The table below gives the formation energy, elastic constant C11 and Young's modulus of 8 crystals of space group I-4. All values come from PET-OMat-S calculations carried out in UPET.

| crystal | formation energy (eV/atom) | C11 (GPa) | Young's modulus (GPa) |
|---|---|---|---|
| MnCuAgSiTe4 | −0.094 | 59.6 | 45.28 |
| NaLaW2Se8 | −0.624 | 47.2 | 24.39 |
| Ga2HgS4 | −0.545 | 54.1 | 54.43 |
| Si4PbC5 | 0.133 | 338.9 | 339.77 |
| BeAg2SnSe4 | −0.384 | 68.0 | 46.84 |
| GaCuHg2Se4 | −0.332 | 66.3 | 51.53 |
| TlFeAg2S4 | −0.175 | 63.5 | 39.47 |
| Si9Sn | 0.044 | 141.9 | 131.73 |

The formation energy spans a range from −0.624 eV/atom for NaLaW2Se8 to 0.133 eV/atom for Si4PbC5. As a rule, though not without exception, the crystals with the higher formation energy also show the higher elastic constant C11. One exception concerns MnCuAgSiTe4 and BeAg2SnSe4: MnCuAgSiTe4 has the higher formation energy, −0.094 eV/atom compared with −0.384 eV/atom, but its elastic constant C11, 59.6 GPa, is lower than the 68.0 GPa of BeAg2SnSe4. For the 3 crystals that contain silicon, the formation energy averages 0.028 eV/atom. The remaining crystals average −0.412 eV/atom.